Computed minimum optical phonon frequency, density and maximum zone-centre phonon frequency without LO shift for crystals that contain zinc

For 10 crystals that contain zinc, the minimum optical phonon frequency, density and maximum zone-centre phonon frequency without LO shift given below were calculated at the MACE-MPA-0+D3(BJ) level using MACE 0.3.16.

```
crystal             min. optical phonon at Γ (cm⁻¹)  density (g/cm³)  max. phonon at Γ, no LO shift (cm⁻¹)
Zn3Cd2HgTe6 (P3m1)                             17.4             6.03                                 185.1
Zn2TeSe (P-4m2)                                48.6             5.46                                 195.0
MgZnCd2Se4 (P3m1)                              24.8             4.91                                 300.3
Zn3BeCd4S8 (Pm)                                34.0             4.42                                 507.0
ZnSn2O3 (P4/nmm)                              -57.0             5.71                                 522.0
MgZnCd2O4 (P3m1)                               33.0             5.53                                 560.6
MgSc4ZnO8 (F-43m)                             112.0             3.93                                 603.7
ZnCdSnO4 (Pmma)                                46.5             6.53                                 652.2
MgZnAl4O8 (F-43m)                             198.7             4.05                                 745.5
La2ZnPbO6 (P4/mmm)                           -202.2             7.77                                 796.6
```

A higher density is, for the most part, accompanied by a lower minimum optical phonon frequency. The tendency does not hold for ZnCdSnO4 and MgZnCd2Se4. Although ZnCdSnO4 has a higher density (6.53 g/cm³, against 4.91 g/cm³ for MgZnCd2Se4), its minimum optical phonon frequency of 46.5 cm⁻¹ is higher than the 24.8 cm⁻¹ of MgZnCd2Se4.

A negative number among the phonon frequencies below stands for an imaginary frequency, which marks the structure as unstable in its present form.